## Crystals of space group F-43m: densities of states near the Fermi level

This table holds densities of states near the Fermi level of 7 crystals of space group F-43m. None of it is measured. I calculated everything with PBEsol in CP2K. The mean atomic mass is not computed. I derived it from the formula.

```
crystal   mean atomic mass (u)  DOS within 0.2 eV of the Fermi level (states/eV per atom)
AgPd2Sn                 109.86                                                        0.4
LiCuRhBi                 95.59                                                        0.7
AgAu2Sn                 155.13                                                        0.3
ZrNi5                    64.11                                                        1.1
CeZrNi4                  77.69                                                        1.4
ZrCu5                    68.16                                                        0.6
ZrAg5                   105.10                                                        0.6
```

- The density of states near the Fermi level is highest for CeZrNi4, with 1.4 states/eV per atom, and lowest for AgAu2Sn, with 0.3 states/eV per atom.
- A higher density of states near the Fermi level tends to go with a lower mean atomic mass, though not in every case.
- LiCuRhBi and ZrCu5 go against this. LiCuRhBi has the higher density of states near the Fermi level (0.7 states/eV per atom against 0.6 states/eV per atom), yet its mean atomic mass is higher: 95.59 u against 68.16 u.